**Crystals that contain oxygen compared by longitudinal speed of sound, bulk modulus, Poisson's ratio and shear modulus**

The following table gives longitudinal speed of sound, bulk modulus, Poisson's ratio and shear modulus for each of 18 crystals that contain oxygen, as calculated at the PET-OMAD-S level in UPET.

\begin{tabular}{lrrrrr}
\hline
crystal & structure & longitudinal speed of sound (km/s) & bulk modulus (GPa) & Poisson's ratio & shear modulus (GPa) \\
\hline
RbO & Immm & 3.14 & 27.76 & 0.3692 & 8 \\
WMoSn2O10 & Pm & 3.09 & 28.45 & 0.2777 & 15 \\
Ca4Bi2O & I4/mmm & 3.98 & 46.62 & 0.2326 & 30 \\
Zn4Te3O & P-43m & 4.10 & 62.42 & 0.3034 & 28 \\
Li2O & antifluorite & 9.10 & 78.56 & 0.1588 & 69 \\
BaW2O6 & P-31m & 3.90 & 81.49 & 0.3747 & 22 \\
LuHO2 & Pmn2\_1 & 4.82 & 105.16 & 0.2617 & 60 \\
Li2HfMoO6 & R3 & 5.74 & 108.86 & 0.2406 & 68 \\
MgCO3 & R-3c & 8.29 & 110.25 & 0.2305 & 72 \\
W2S5O & I4/mmm & 5.88 & 116.57 & 0.3399 & 42 \\
Mg3ZnO4 & Cm & 7.09 & 122.54 & 0.3487 & 41 \\
Mg2HgO3 & I4/mmm & 5.33 & 139.62 & 0.3437 & 49 \\
ZnWO4 & P2/c & 5.27 & 153.22 & 0.3529 & 50 \\
CuRhO2 & R-3m & 5.62 & 178.34 & 0.4057 & 36 \\
AlCuO2 & R-3m & 7.42 & 179.76 & 0.3134 & 77 \\
ZrGeO4 & Cmmm & 7.88 & 215.08 & 0.2930 & 103 \\
TaAl2PO8 & P2 & 8.01 & 236.34 & 0.2949 & 112 \\
W3GeO8 & Immm & 5.95 & 240.15 & 0.3542 & 78 \\
\hline
\end{tabular}

The shear modulus and the longitudinal speed of sound tend to rise together: a higher shear modulus usually comes with a higher longitudinal speed of sound. Against this trend, LuHO2 has a higher shear modulus than Mg3ZnO4 (60 GPa versus 41 GPa), and still the longitudinal speed of sound of LuHO2 is lower: 4.82 km/s against 7.09 km/s.